## Calculated net spin moment per atom, degree of spin polarisation near the Fermi level, density of states near the Fermi level and density of crystals of three elements

The table lists net spin moment per atom, degree of spin polarisation near the Fermi level, density of states near the Fermi level and density for 6 crystals of three elements, calculated with LDA in VASP 6.6.1.

```
crystal,net moment per atom (μB),degree of spin polarisation (%),DOS within 0.2 eV of the Fermi level (states/eV per atom),density (g/cm³)
FeHO2 (Cmcm),0.2,96.06,0.7,5.011
CoNiCu (P3m1),0.6,63.08,1.0,9.724
MoSnO4 (Cmmm),0.3,56.87,0.5,6.658
Co5AgSn2 (Pm),0.6,55.37,1.3,10.353
EuScAl8 (C2/m),0.7,15.35,0.5,3.621
ScTiO3 (R3c),0.0,3.70,0.7,4.426
```

No clear trend links the density to the net spin moment per atom in these crystals.